## Calculated surface energy and mean nearest-neighbour distance of films with (001) faces that contain tin

For 10 films with (001) faces that contain tin, surface energy and mean nearest-neighbour distance were computed at the PBEsol level using VASP 6.6.1 and are summarized in the table.

```
crystal,crystal structure,film,surface energy (J/m²),mean nearest-neighbour distance (Å)
Sn(001),I4_1/amd,11.3 Å,0.553,2.9693
AuSn4(001),Ccce,13.1 Å,0.622,2.7745
CuAuSn(001),I4/mmm,12.8 Å,0.818,2.7032
Ni2AuSn(001),Cmcm,6.4 Å,1.268,2.5825
Ni3Sn4(001),C2/m,5.0 Å,1.021,2.5257
Ni3Ag2Sn2(001),C2/m,14.9 Å,1.231,2.5192
Ba2SnO4(001),I4/mmm,19.9 Å,0.524,2.2497
SnF2(001),P4_12_12,10.2 Å,0.194,2.1024
HfSnO4(001),P2_1/c,5.3 Å,1.401,1.9704
MgSnO3(001),C2/m,12.0 Å,0.904,1.9654
```

Among the listed crystals, mean nearest-neighbour distance is largest for Sn(001) (2.9693 Å) and smallest for MgSnO3(001) (1.9654 Å). No clear relation between mean nearest-neighbour distance and surface energy is apparent in this set. Despite similar mean nearest-neighbour distance (1.9704 Å for HfSnO4(001), 1.9654 Å for MgSnO3(001)), the surface energy differs markedly: 1.401 J/m² against 0.904 J/m².